For this exercise, the density, formation energy and mean nearest-neighbour distance of 12 crystals of three elements were calculated with r2SCAN, using VASP, and collected in the table below. The mean atomic mass needed no calculation of the kind described above, since it followed from the formula alone.

| crystal | structure | density (g/cm³) | mean atomic mass (u) | formation energy (eV/atom) | mean nearest-neighbour distance (Å) |
|---|---|---|---|---|---|
| La3GaBr3 | Pm-3m | 5.22 | 103.7 | -1.719 | 3.07 |
| Ti3TaC4 | Pm-3m | 7.41 | 46.6 | -1.028 | 2.19 |
| HfSi5Ge6 | Cm | 4.96 | 62.9 | 0.132 | 2.41 |
| Li2CdSb | Heusler | 5.29 | 62.0 | -0.438 | 2.94 |
| LiAgO | P4/mmm | 6.08 | 43.6 | -1.031 | 2.07 |
| Ga2AsN | Pmn2_1 | 5.81 | 57.1 | -0.329 | 2.07 |
| CdSnSe2 | P4/mmm | 6.48 | 97.3 | -0.521 | 2.92 |
| MoTe3O12 | Pmmm | 5.23 | 41.9 | -1.144 | 1.88 |
| Ga3InN4 | P3m1 | 6.34 | 47.5 | -0.478 | 1.97 |
| PbSnS2 | Pmmm | 6.32 | 97.5 | -0.531 | 2.92 |
| TiNbC2 | P4/mmm | 6.30 | 41.2 | -0.905 | 2.21 |
| ZnGa2Se4 | I-4 | 5.11 | 74.4 | -0.769 | 2.43 |

Comparing the columns for formation energy and mean atomic mass revealed no clear tendency in either direction. At one end of the range stood HfSi5Ge6, with a formation energy of 0.132 eV/atom, the highest formation energy in the table. At the other end stood La3GaBr3, with -1.719 eV/atom.